This table holds 9 lithium vacancies in crystals that contain oxygen. Each row gives the maximum shift of a host atom, maximum atomic spin moment, maximum gap near the Fermi level and defect formation energy, calculated with PBE in the unnamed plane-wave code.

```
crystal          crystal structure                                      defect  max. shift of a host atom (Å)  max. spin moment of an atom (μB)  max. gap near the Fermi level (eV)  defect formation energy (eV)
Li4Nb3Mn3Te2O16                 Cm  Li vacancy (site 1 of 4), cell of 27 atoms                           0.20                               3.9                                 0.2                         2.034
Li2MgMn3O8                    R-3m                Li vacancy, cell of 55 atoms                           0.07                               2.5                                 0.9                         4.588
Li2CuWMoO8                      P1  Li vacancy (site 1 of 2), cell of 25 atoms                           0.19                               0.6                                 1.5                         4.434
LiInSnO4                    Pmc2_1                Li vacancy, cell of 27 atoms                           0.21                               0.5                                 1.7                         4.681
Li4SiO4                        P-1  Li vacancy (site 1 of 4), cell of 53 atoms                           0.26                               0.1                                 4.8                         4.629
Li2ZrTeO6                       R3  Li vacancy (site 1 of 2), cell of 39 atoms                           0.14                               0.1                                 2.8                         4.925
LiNbO3                         R3c                Li vacancy, cell of 39 atoms                           0.15                               0.1                                 3.3                         5.023
LiHO                             –         Li vacancy, sheet, cell of 23 atoms                           0.18                               0.1                                 3.8                         5.023
Li2TaNbO6                       R3  Li vacancy (site 1 of 2), cell of 39 atoms                           0.21                               0.1                                 4.1                         5.400
```

The defect formation energy ranges from 2.034 eV for the Li vacancy in Li4Nb3Mn3Te2O16 to 5.400 eV for the Li vacancy in Li2TaNbO6. The maximum atomic spin moment and the defect formation energy tend to move in opposite directions. A larger maximum atomic spin moment usually goes with a lower defect formation energy. An exception is the Li vacancy in Li2MgMn3O8 against the Li vacancy in Li2CuWMoO8. Its maximum atomic spin moment is larger (2.5 μB against 0.6 μB), yet its defect formation energy is higher (4.588 eV against 4.434 eV). The defects are neutral. Their energies are for atoms exchanged with the pure elements.